### Computed electron affinity, band gap and ionisation energy for films with (11-20) faces that contain carbon

Each of the 9 films with (11-20) faces that contain carbon below is given with its electron affinity, band gap and ionisation energy. These were calculated with PBE+D3(BJ) in CP2K. All calculations start from structures relaxed with PBE.

```
crystal          crystal structure             film  electron affinity (eV)  band gap (eV)  ionisation energy (eV)
K2Ge2CS(11-20)                P3m1            7.0 Å                   1.236           0.43                   1.661
SnC(11-20)                wurtzite  7.2 Å, H-capped                   1.989           2.79                   4.783
BaMgC2O6(11-20)               R-3m            7.6 Å                   2.557           3.79                   6.350
Al2Ga2C3(11-20)               R-3m            8.4 Å                   3.929           0.85                   4.780
In2TeC(11-20)                  R3m            8.0 Å                   4.216           0.63                   4.851
GeSn4C3(11-20)                 R3m            7.5 Å                   4.258           0.40                   4.658
Ga2CS(11-20)                   R3m            8.8 Å                   4.359           0.66                   5.021
SiPbC2(11-20)                 P3m1            6.8 Å                   4.479           0.39                   4.868
Si3C(11-20)                   P3m1            6.8 Å                   4.646           0.20                   4.847
```

The electron affinity ranges from 1.236 eV for K2Ge2CS(11-20) to 4.646 eV for Si3C(11-20). Crystals with a larger band gap mostly have a smaller electron affinity. One exception is Al2Ga2C3(11-20) against K2Ge2CS(11-20). Al2Ga2C3(11-20) has the larger band gap (0.85 eV against 0.43 eV), but its electron affinity is larger: 3.929 eV against 1.236 eV.